The following table holds calculated values. It gives the formation energy and mean nearest-neighbour distance for 17 crystals of three elements. The calculations used SevenNet-l3i5+D3(BJ) in SevenNet.

| crystal | structure | formation energy (eV/atom) | mean nearest-neighbour distance (Å) |
|---|---|---|---|
| SiGe2P3 | Cm | −0.05 | 2.312 |
| Zn3PbTe4 | P-43m | −0.28 | 2.716 |
| Ga3InTe4 | P3m1 | −0.29 | 2.624 |
| Bi2TeI | R-3m | −0.36 | 3.101 |
| WTeS | P-3m1 | −0.46 | 2.525 |
| Al2AsP | R3m | −0.52 | 2.380 |
| AlInSe3 | Cm | −0.63 | 2.510 |
| LiGaSe2 | Pna2_1 | −0.91 | 2.433 |
| Mg7Se2S5 | I-4m2 | −1.42 | 2.459 |
| LiHO | P4/nmm | −1.60 | 1.301 |
| LiScSe2 | I4_1/amd | −1.64 | 2.677 |
| AlInO3 | Cm | −2.21 | 1.903 |
| CuScO2 | R-3m | −2.38 | 1.901 |
| Mg4ZnO5 | R-3m | −2.54 | 2.104 |
| Na3ZrF8 | Cmcm | −2.99 | 2.079 |
| Sc4GeO8 | C2/m | −3.09 | 1.980 |
| LuScO3 | R-3c | −3.47 | 2.016 |

Among these crystals, the mean nearest-neighbour distance is largest for Bi2TeI (3.101 Å). It is smallest for LiHO (1.301 Å). In most cases, the crystal with the higher formation energy also has the larger mean nearest-neighbour distance. SiGe2P3 and LiScSe2 form an exception. SiGe2P3 has the higher formation energy of the two, with −0.05 eV/atom against −1.64 eV/atom. Its mean nearest-neighbour distance, however, is smaller, with 2.312 Å against 2.677 Å.